For 11 crystals that contain indium, the minimum direct gaps were calculated at the PBE level using GPAW. The results are collected in the following table. Before the calculations, each structure was relaxed using PBEsol. The mean atomic mass column is derived from the formula of each crystal, not calculated.

```
crystal       structure  mean atomic mass (u)  minimum direct gap (eV)
Sc3InO6              R3                    35                     4.11
Sc2Al3In3O12         R3                    35                     3.23
HfIn2SiO7            Cm                    50                     2.76
Hf2In2O7           C2/m                    64                     2.74
MgSc2In2CdO8         Pm                    42                     1.83
Ga4InP5             I-4                    55                     1.64
Sc2GaInN4          P3m1                    41                     1.54
AlGa2In3P6           C2                    58                     1.30
In2Te3             P6_1                   122                     0.88
NaInTe2          I4/mcm                    98                     0.76
InTlSe2          I4/mcm                   119                     0.45
```

The minimum direct gap ranges from 0.45 eV for InTlSe2 to 4.11 eV for Sc3InO6. A larger minimum direct gap mostly goes with a lower mean atomic mass in this table. The trend does not hold for every pair. Hf2In2O7 has the larger minimum direct gap (2.74 eV against 1.54 eV), yet its mean atomic mass is higher than that of Sc2GaInN4 (64 u against 41 u). Split the table into the 5 crystals that contain oxygen and the rest. The mean minimum direct gap is 2.93 eV for the first group and 1.09 eV for the second.